Calculated formation energy, volume per atom, density and Young's modulus of crystals of space group P-3m1

Calculations with PET-MAD-S 1.6 in UPET supplied the formation energy, volume per atom, density and Young's modulus shown below for 8 crystals of space group P-3m1.

| crystal | formation energy (eV/atom) | volume per atom (Å³) | density (g/cm³) | Young's modulus (GPa) |
|---|---|---|---|---|
| Cs4PdPtC4 | -0.15 | 29.14 | 5.02 | 31 |
| K9Te3H2F | -1.24 | 29.52 | 2.83 | 31 |
| Ba2CaF6 | -4.19 | 17.69 | 4.47 | 67 |
| SrHfCl2 | -1.00 | 21.39 | 6.54 | 84 |
| CaCd2P2 | -0.73 | 22.44 | 4.84 | 87 |
| Sc2AlRu3 | -0.60 | 15.34 | 7.58 | 169 |
| ScAl2Ru3 | -0.65 | 14.34 | 7.76 | 215 |
| Sc2AlN3 | -1.93 | 10.26 | 4.29 | 392 |

On the whole, the volume per atom is smaller where the Young's modulus is higher. Compared with Ba2CaF6, CaCd2P2 has the higher Young's modulus (87 GPa against 67 GPa) and yet the larger volume per atom (22.44 Å³ against 17.69 Å³). A mean Young's modulus of 259 GPa is found for the 3 crystals that contain aluminium, and one of 60 GPa for the remainder.